Computed values of minimum direct gaps for crystals that contain magnesium

This table holds calculated minimum direct gaps for 15 crystals that contain magnesium. I ran the calculations in SIESTA at the vdW-DF-C09 level. For the structures I relied on a prior relaxation with PBEsol. No calculation was needed for the mean atomic mass, since the formula fixes it.

```
crystal     structure  mean atomic mass (u)  minimum direct gap (eV)
MgZn8CdO10       P3m1                    41                      0.3
MgZn2CdO4         R3m                    41                      0.5
Mg2GeSe2O2         Cm                    44                      0.6
K2MgTiO4         Pmm2                    27                      0.6
MgGeO2           P3m1                    32                      1.2
MgCdGe2O4         R3m                    43                      1.3
LaLuMgSe4        I4mm                    93                      1.5
SrMg2As2        P-3m1                    57                      1.6
MgZn4Se4S         R3m                    63                      1.6
LaLuMgS4         I4mm                    67                      2.0
MgZnSn2O6          R3                    42                      2.1
MgPbSb4O12      P-31m                    51                      2.5
Mg2SiSnN4         I-4                    31                      2.6
LaLuMgO4         I4mm                    57                      3.0
Mg4SiSnO8       F-43m                    27                      3.2
```

The minimum direct gap of Mg4SiSnO8, 3.2 eV, is the largest in the table, and that of MgZn8CdO10, 0.3 eV, is the smallest. Sorting the crystals by mean atomic mass does not bring their minimum direct gap into any recognisable order.